Table of volume per atom and density for crystals of two elements

The following table holds calculated values of the volume per atom and density for 12 crystals of two elements. The calculations were done with PET-OMAD-S in UPET.

```
crystal  structure  volume per atom (Å³)  density (g/cm³)
Au5Pt3        R-3m                16.119             20.2
Ta5Nb         Pmm2                17.952             15.4
PtSi          Pmma                14.188             13.1
BiTe3          R3m                30.861              8.0
LaZn     CsCl type                24.861              6.8
LuB6         Pm-3m                 9.637              5.9
TiB           Pnma                10.403              4.7
SiGe3       P6_3mc                21.957              4.7
Cu2S         Pn-3m                19.280              4.6
Be3Cu         C2/m                 8.642              4.4
Si7Sn          R3m                21.595              3.0
Al2O3         C2/c                11.721              2.9
```

The volume per atom ranges from 8.642 Å³ for Be3Cu to 30.861 Å³ for BiTe3. When the crystals are compared by volume per atom and by density, no clear connection between the two is found. The mean atomic mass, taken in u, divided by the volume per atom, taken in Å³, gives the density once it is multiplied by 1.6605, which yields g/cm³.